**Defect formation energy and density of states near the Fermi level in a set of point defects in crystals that contain aluminium**

For 13 point defects in crystals that contain aluminium we calculated the defect formation energy and density of states near the Fermi level with PBEsol, using ABINIT, and the results are collected in the following table.

| crystal | crystal structure | defect | defect formation energy (eV) | DOS within 0.4 eV of the Fermi level (states/eV per atom) |
|---|---|---|---|---|
| AlPtMo6 | Pm-3 | Pt-on-Al antisite, cell of 32 atoms | 0.7 | 0.74 |
| TiAl2 | Cmcm | Al vacancy (next to 6 Al and 6 Ti), cell of 35 atoms | 1.7 | 0.72 |
| AlRu | CsCl type | Ru vacancy, cell of 31 atoms | 1.7 | 0.70 |
| Ti4AlGaC2 | P-6m2 | Ti-on-Al antisite, cell of 32 atoms | 1.3 | 0.51 |
| YAl2 | cubic Laves | Y vacancy, cell of 23 atoms | 0.6 | 0.46 |
| TaNbAl6 | C2/m | Al vacancy (next to 8 Al, 1 Nb and 3 Ta), cell of 23 atoms | 2.8 | 0.38 |
| ScAl3 | Cu3Au type | Al vacancy, cell of 31 atoms | 1.0 | 0.35 |
| YAl3 | P6_3/mmc | Al-on-Y antisite, cell of 24 atoms | 3.2 | 0.35 |
| Al5Co2 | P6_3/mmc | Co vacancy (12-fold site), cell of 27 atoms | 0.7 | 0.31 |
| AlAgTe2 | R-3m | Te vacancy, cell of 27 atoms | 0.9 | 0.24 |
| MgAlB4 | Immm | Mg vacancy, cell of 23 atoms | 2.2 | 0.20 |
| AlGa2Sb2P | P3m1 | Sb vacancy (next to 3 Al and 1 Ga), cell of 23 atoms | 2.6 | 0.16 |
| Al6PN5 | P3m1 | Li interstitial, cell of 37 atoms | 1.3 | 0.14 |

The highest density of states near the Fermi level belongs to the Pt-on-Al antisite in AlPtMo6 (0.74 states/eV per atom). The lowest density of states near the Fermi level belongs to the Li interstitial in Al6PN5 (0.14 states/eV per atom). Knowing the defect formation energy of a crystal here tells us little about its density of states near the Fermi level.